### Calculated lattice parameter a and bulk modulus for crystals with the rock-salt structure

Here, 16 crystals with the rock-salt structure are listed with their lattice parameter a and bulk modulus. Each value was computed with SevenNet-l3i5 in SevenNet 0.13.0.

| crystal | a (Å) | bulk modulus (GPa) |
|---|---|---|
| MgO | 4.25 | 134.4 |
| HfN | 4.54 | 259.5 |
| TmN | 4.81 | 172.3 |
| YN | 4.92 | 155.2 |
| AlP | 5.02 | 102.0 |
| PtSi | 5.08 | 178.8 |
| GaP | 5.10 | 81.8 |
| MnS | 5.12 | 49.9 |
| LaN | 5.31 | 126.9 |
| ErS | 5.47 | 101.6 |
| InP | 5.54 | 75.3 |
| YSe | 5.78 | 77.5 |
| InSe | 5.94 | 47.0 |
| SnSe | 6.06 | 48.0 |
| SrS | 6.06 | 47.7 |
| YSb | 6.21 | 61.0 |

- When the lattice parameter a is larger, the bulk modulus is usually lower.
- The trend does not hold for PtSi and MgO. PtSi has a lattice parameter a of 5.08 Å, while MgO has 4.25 Å. However, PtSi has a bulk modulus of 178.8 GPa, which is higher than the 134.4 GPa of MgO.
- Likewise, YSe and MnS go against the tendency. The lattice parameter a is larger for YSe (5.78 Å) than for MnS (5.12 Å). The bulk modulus of YSe (77.5 GPa) is nevertheless higher than that of MnS (49.9 GPa).
- PtSi has a lattice parameter a of 5.08 Å, and MnS has 5.12 Å. These are nearly the same. Their values of bulk modulus, 178.8 GPa and 49.9 GPa, are clearly different.